### Table of minimum direct gaps for crystals of space group P-4m2

Calculations with mBJ in VASP gave the minimum direct gaps of the 16 crystals of space group P-4m2 listed here. Before these calculations, all structures had been relaxed using PBE. The mean atomic mass listed for each crystal followed from its formula and was not computed.

\begin{tabular}{lrr}
\hline
crystal & minimum direct gap (eV) & mean atomic mass (u) \\
\hline
ScNbO4 & 2.91 & 34 \\
GaAlP2 & 2.52 & 40 \\
HfSiO4 & 4.10 & 45 \\
Zr3HfO8 & 5.08 & 48 \\
HfTiO4 & 3.36 & 48 \\
HfSn3O8 & 2.80 & 55 \\
CdZnS2 & 2.90 & 60 \\
Ga2AsP & 1.87 & 61 \\
GaAlAs2 & 1.76 & 62 \\
LuTaO4 & 4.20 & 70 \\
AlInAs2 & 1.34 & 73 \\
GaInAs2 & 0.57 & 84 \\
Cd2SeS & 2.14 & 84 \\
Zn2TeSe & 2.13 & 84 \\
GaInSb2 & 0.15 & 107 \\
HgZnTe2 & 0.91 & 130 \\
\hline
\end{tabular}

Zr3HfO8 showed the largest minimum direct gap in the table (5.08 eV), while the smallest minimum direct gap, 0.15 eV, was found for GaInSb2. A larger minimum direct gap mostly went together with a lower mean atomic mass. Compared with GaAlP2, LuTaO4 had a larger minimum direct gap, 4.20 eV against 2.52 eV, but a higher mean atomic mass, 70 u against 40 u, contrary to the tendency. For the 3 crystals that contain indium, the mean minimum direct gap came to 0.69 eV. The remaining crystals averaged 2.82 eV.